### Crystals of space group P4/mmm: density, minimum optical phonon frequency and volume per atom

This section reports density, minimum optical phonon frequency and volume per atom of 15 crystals of space group P4/mmm, computed with WC in SIESTA 5.4.2.

```
crystal   density (g/cm³)  min. optical phonon at Γ (cm⁻¹)  volume per atom (Å³)
SrCaPCl               3.1                            92.68                  26.4
SrCaPI                3.9                           -34.01                  30.2
Y2ZnRh                7.0                            94.44                  20.5
TaNbC2               11.2                           183.27                  11.1
LiInO                 5.7                            79.04                  13.5
ZnNi                  8.9                           237.38                  11.5
SrCdF4                5.2                           112.62                  14.6
SrCaPBr               3.6                            68.95                  27.7
InAgO                 7.7                           -66.88                  17.1
Cd2Rh                 8.9                            82.02                  20.5
NaAgO                 5.3                            73.16                  15.4
Al2CoAg               6.6                            88.49                  13.8
PtRu                 17.2                           158.12                  14.3
BaCa2PbO              5.6                            49.64                  26.0
NiRuGe2               9.6                           118.36                  13.3
```

The highest minimum optical phonon frequency in the table belongs to ZnNi (237.38 cm⁻¹), the lowest to InAgO (-66.88 cm⁻¹). There is a tendency for the volume per atom to be smaller in crystals whose minimum optical phonon frequency is higher, with some exceptions. A counterexample is SrCaPCl against InAgO: its minimum optical phonon frequency is higher (92.68 cm⁻¹ against -66.88 cm⁻¹), but its volume per atom of 26.4 Å³ is larger than the 17.1 Å³ of InAgO. A mean minimum optical phonon frequency of 33.74 cm⁻¹ is found for the 4 crystals that contain oxygen, and one of 109.30 cm⁻¹ for the rest. Phonon frequencies are tabulated with imaginary values given a negative sign. Where a negative frequency appears, the structure is not stable in the form considered.